Crystals of two elements and their calculated maximum zone-centre phonon frequency without LO shift, Poisson's ratio and Young's modulus

Using MACE 0.3.16 with MACE-MPA-0, the maximum zone-centre phonon frequency without LO shift, Poisson's ratio and Young's modulus were calculated for 16 crystals of two elements, and the results are collected below.

```
crystal,"max. phonon at Γ, no LO shift (cm⁻¹)",Poisson's ratio,Young's modulus (GPa)
TaCu (WC type),163,0.44,49.5
FeAu7 (Fm-3m),140,0.42,56.7
Zr7Co6 (R-3m),203,0.36,111.2
CuPd3 (I4/mmm),201,0.35,133.1
NbMo3 (R-3m),244,0.34,271.1
Fe3Pd (Immm),243,0.33,167.7
Si9Sn5 (R3m),400,0.33,73.7
WMo (CsCl type),192,0.32,366.9
Ni3Ir (Pmm2),248,0.32,264.7
CdS (rock salt),123,0.31,80.4
Fe4Ni (R-3m),231,0.30,199.9
Al4Ni3 (Cm),347,0.30,132.8
Ti2N (rutile),565,0.27,288.6
AlN (zinc blende),617,0.26,293.1
AlRu (CsCl type),287,0.24,298.6
WSi2 (I4/mmm),407,0.23,497.9
```

Among the crystals listed, TaCu has the highest Poisson's ratio (0.44) and WSi2 the lowest (0.23). The table shows Young's modulus and Poisson's ratio moving in opposite directions: where the Young's modulus is higher, the Poisson's ratio is mostly lower. The tendency does not hold for NbMo3 compared with CdS. Although the Young's modulus of NbMo3 is higher, 271.1 GPa as opposed to 80.4 GPa, its Poisson's ratio of 0.34 is higher than the 0.31 of CdS. Separating the table into the 3 crystals that contain aluminium and the rest gives mean values of Poisson's ratio of 0.27 and 0.33, respectively.